**Table of density and elastic constant C11: crystals that contain barium**

The table lists the density and elastic constant C11 of 17 crystals that contain barium, calculated with PBEsol in the unnamed plane-wave code. Not all of these crystals need be makeable: such calculations do not show this, and some exist only on paper.

```json
[
  {"crystal": "Ba2TaRuO6", "structure": "Fm-3m", "density (g/cm³)": 8.3, "C11 (GPa)": 353.52},
  {"crystal": "BaNaNb2O6", "structure": "P4/mmm", "density (g/cm³)": 5.7, "C11 (GPa)": 325.78},
  {"crystal": "Ba4Zr3SnO12", "structure": "P4/mmm", "density (g/cm³)": 6.5, "C11 (GPa)": 312.36},
  {"crystal": "Ba2TiRuO6", "structure": "P4/mmm", "density (g/cm³)": 6.9, "C11 (GPa)": 303.12},
  {"crystal": "Ba3Zr2HfO9", "structure": "P-3m1", "density (g/cm³)": 7.0, "C11 (GPa)": 293.98},
  {"crystal": "Ba2TiFeO6", "structure": "P4/mmm", "density (g/cm³)": 6.5, "C11 (GPa)": 275.62},
  {"crystal": "BaNaZr2O6", "structure": "P4/mmm", "density (g/cm³)": 5.1, "C11 (GPa)": 250.90},
  {"crystal": "Ba2AgSbO6", "structure": "I4/m", "density (g/cm³)": 6.9, "C11 (GPa)": 206.55},
  {"crystal": "Ba3GaO5", "structure": "I4/mcm", "density (g/cm³)": 6.2, "C11 (GPa)": 111.84},
  {"crystal": "Ba2AlOsSe6", "structure": "Fm-3m", "density (g/cm³)": 6.5, "C11 (GPa)": 107.10},
  {"crystal": "Ba3Ta2O8", "structure": "R-3m", "density (g/cm³)": 6.8, "C11 (GPa)": 96.62},
  {"crystal": "BaCa3Sb2O", "structure": "I4mm", "density (g/cm³)": 4.5, "C11 (GPa)": 91.65},
  {"crystal": "Ba2CuO2F", "structure": "R-3m", "density (g/cm³)": 5.1, "C11 (GPa)": 81.61},
  {"crystal": "Ba2MgS3", "structure": "P-3m1", "density (g/cm³)": 4.1, "C11 (GPa)": 72.36},
  {"crystal": "BaNa2SiS4", "structure": "I-42m", "density (g/cm³)": 2.9, "C11 (GPa)": 71.34},
  {"crystal": "BaI2", "structure": "P-62m", "density (g/cm³)": 5.4, "C11 (GPa)": 40.12},
  {"crystal": "BaCa3", "structure": "Fm-3m", "density (g/cm³)": 2.4, "C11 (GPa)": 19.86}
]
```

The density mostly rises with the elastic constant C11: a higher elastic constant C11 tends to come with a higher density. BaNaNb2O6 goes against this: its elastic constant C11 is higher than that of Ba2AgSbO6 (325.78 GPa against 206.55 GPa), yet its density is lower (5.7 g/cm³ against 6.9 g/cm³).

Averaged over the 12 crystals that contain oxygen, the density is 6.3 g/cm³, against 4.3 g/cm³ for the remainder. The density ranges from 2.4 g/cm³ for BaCa3 to 8.3 g/cm³ for Ba2TaRuO6.